We look at 15 crystals that contain selenium. Their maximum zone-centre phonon frequency without LO shift, mean nearest-neighbour distance and density were calculated with SevenNet-0+D3(BJ). The code was SevenNet 0.13.0. Note on the mass column: it is taken from the formula, not from the calculations.

```
crystal     structure  max. phonon at Γ, no LO shift (cm⁻¹)  mean nearest-neighbour distance (Å)  density (g/cm³)  mean atomic mass (u)
Bi2Te2Se         R-3m                                   146                               3.0552             7.89                150.43
Hg4TeSe3         P3m1                                   167                               2.6930             7.82                145.86
BiSbTe2Se         R3m                                   163                               2.9799             7.15                132.98
CdHg2Se3         P3m1                                   179                               2.6668             7.08                125.08
GaIn3TeSe3         Cm                                   240                               2.6116             5.45                 97.34
GaSbTeSe2         R3m                                   193                               2.7200             6.21                 95.41
Zr2HfTiSe8      I-42m                                   243                               2.6100             6.35                 86.71
ZrHfTi2Se8       Cmm2                                   255                               2.5406             5.72                 83.10
BaSeS              Cc                                   300                               2.5958             4.45                 82.79
Zn4TeSe3         P3m1                                   219                               2.4759             5.40                 78.25
Ga4TeSe2S        P3m1                                   288                               2.4549             4.95                 74.56
GaSe              R3m                                   285                               2.4594             4.98                 74.35
ZrTiSe2S2        P3m1                                   338                               2.5333             4.77                 60.19
Mg4TeSe3         P3m1                                   307                               2.5888             3.48                 57.72
BaMgSe2O7        Ama2                                   820                               1.8620             4.88                 39.23
```

The maximum zone-centre phonon frequency without LO shift ranges from 146 cm⁻¹ for Bi2Te2Se to 820 cm⁻¹ for BaMgSe2O7. Compare mean atomic mass and maximum zone-centre phonon frequency without LO shift. In most cases, the crystal with the higher mean atomic mass has the lower maximum zone-centre phonon frequency without LO shift. Compare Zr2HfTiSe8 with Zn4TeSe3. Zr2HfTiSe8 has the higher mean atomic mass: 86.71 u against 78.25 u. Its maximum zone-centre phonon frequency without LO shift is higher, though: 243 cm⁻¹ against 219 cm⁻¹.